# Density, volume per atom and formation energy of crystals that contain potassium

For this exercise I calculated the density, volume per atom and formation energy of 9 crystals that contain potassium with AM05, running Quantum ESPRESSO, and collected the results in the table below. Unlike the other columns, the mean atomic mass needs no calculation beyond the formula.

| crystal | structure | density (g/cm³) | volume per atom (Å³) | formation energy (eV/atom) | mean atomic mass (u) |
|---|---|---|---|---|---|
| KN3 | R-3m | 1.597 | 21.1 | −0.17 | 20.28 |
| KMgF3 | cubic perovskite | 3.069 | 13.0 | −3.19 | 24.08 |
| KZnF3 | cubic perovskite | 3.942 | 13.6 | −2.46 | 32.29 |
| KNbO3 | P4mm | 4.619 | 12.9 | −2.49 | 36.00 |
| KPdF3 | cubic perovskite | 4.357 | 15.4 | −1.74 | 40.50 |
| KNaTaNbO6 | Pmmm | 5.711 | 12.6 | −2.54 | 43.19 |
| K2TaNbO6 | P4/mmm | 5.864 | 12.7 | −2.56 | 44.80 |
| RbKCd2F6 | Fm-3m | 4.402 | 17.5 | −2.34 | 46.34 |
| KPtF3 | cubic perovskite | 5.982 | 16.2 | −1.46 | 58.23 |

As a rule, where the mean atomic mass is higher, the density is higher too. Not every pair fits. The density of RbKCd2F6 is lower than that of KNaTaNbO6 (4.402 g/cm³ against 5.711 g/cm³), although the mean atomic mass of RbKCd2F6 is higher (46.34 u against 43.19 u).

The atoms in RbKCd2F6 are heavier than those in KNaTaNbO6, yet RbKCd2F6 is less dense. The larger volume per atom accounts for this: 17.5 Å³ against 12.6 Å³, and density is simply mean atomic mass over volume per atom. The 3 crystals that contain niobium have a mean density of 5.398 g/cm³. For the others the mean is 3.892 g/cm³.

Whether all of these crystals can be made is not something these calculations show. Some of them exist only on paper.